# Crystals of two elements compared by Fermi velocity and density of states near the Fermi level

The table lists the Fermi velocity and density of states near the Fermi level of 8 crystals of two elements, which we calculate with PBEsol in GPAW. The structures come from a prior relaxation with r2SCAN. The mean atomic mass is fixed by the formula and needs no calculation.

| crystal | mean atomic mass (u) | mean Fermi velocity (×10⁵ m/s) | DOS within 0.2 eV of the Fermi level (states/eV per atom) |
|---|---|---|---|
| HgTe (rock salt) | 164.09 | 7.97 | 0.603 |
| ZrTi2 (P-6m2) | 62.32 | 2.30 | 1.172 |
| TaN (NiAs type) | 97.48 | 4.06 | 0.169 |
| YS (rock salt) | 60.48 | 8.91 | 0.447 |
| TaAg (P4/nmm) | 144.41 | 4.21 | 0.812 |
| PbS (P4_2/mmc) | 119.63 | 3.27 | 0.616 |
| BaSi2 (P6/mmm) | 64.50 | 5.68 | 0.576 |
| TaCo3 (Cu3Au type) | 89.44 | 2.55 | 0.995 |

Of all crystals listed, YS shows the highest Fermi velocity, at 8.91 ×10⁵ m/s, while ZrTi2 shows the lowest, at 2.30 ×10⁵ m/s. The density of states near the Fermi level mostly decreases as the Fermi velocity increases: a higher Fermi velocity usually comes with a lower density of states near the Fermi level. The tendency does not hold for HgTe and TaN. With a Fermi velocity of 7.97 ×10⁵ m/s, HgTe exceeds TaN (4.06 ×10⁵ m/s) in this respect, but its density of states near the Fermi level of 0.603 states/eV per atom is higher than that of TaN, which is 0.169 states/eV per atom.